## Crystals of space group Amm2 that contain nitrogen: calculated effective electron mass and volume per atom

For this exercise we took 7 crystals of space group Amm2 that contain nitrogen and calculated their effective electron mass and volume per atom with rev-vdW-DF2, using Quantum ESPRESSO. The results are in the table. Whether all of these crystals can be made was not something these calculations revealed. Some of them are found only on paper.

| crystal | electron mass (mₑ) | volume per atom (Å³) |
|---|---|---|
| AlB5N6 | 0.63 | 9.89 |
| Al3B5N8 | 0.52 | 10.91 |
| MoSiH4N2 | 1.65 | 10.93 |
| InBN2 | 0.21 | 11.74 |
| AlBAsN | 0.54 | 16.50 |
| GaBAsN | 0.30 | 16.72 |
| InBAsN | 0.19 | 19.78 |

When we sorted the crystals by volume per atom, the effective electron mass mostly went the other way: where the volume per atom was larger, the effective electron mass was usually smaller. Not all crystals followed this. Compared with AlB5N6, MoSiH4N2 had a larger volume per atom, 10.93 Å³ against 9.89 Å³, and still a larger effective electron mass, 1.65 mₑ against 0.63 mₑ.